Calculations with EAM in LAMMPS provided the mean nearest-neighbour distance and surface energy of 10 films with (0001) faces, which are presented in the following table.

```
crystal       crystal structure    film  mean nearest-neighbour distance (Å)  surface energy (J/m²)
Mg(0001)                   R-3m  20.8 Å                               3.1588                    0.4
Ni(0001)                    hcp  12.3 Å                               2.4810                    1.4
Zr(0001)                    hcp  12.9 Å                               3.1497                    1.5
TiNi3(0001)            P6_3/mmc  18.7 Å                               2.5541                    1.7
Cu(0001)                    hcp  14.9 Å                               2.5490                    1.8
TaCo3(0001)                R-3m  10.4 Å                               2.5351                    2.0
Fe3Co2(0001)               R-3m   8.2 Å                               2.3913                    2.2
TiTa2(0001)               P-3m1   5.7 Å                               2.6907                    2.3
WMo2(0001)            CdI2 type  13.6 Å                               2.6886                    2.9
ReW4(0001)                 R-3m   4.5 Å                               2.6500                    3.1
```

Among the crystals in the table, ReW4(0001) has the highest surface energy, at 3.1 J/m², and Mg(0001) has the lowest surface energy, at 0.4 J/m². No consistent tendency in the mean nearest-neighbour distance can be read from the surface energy for this set of crystals.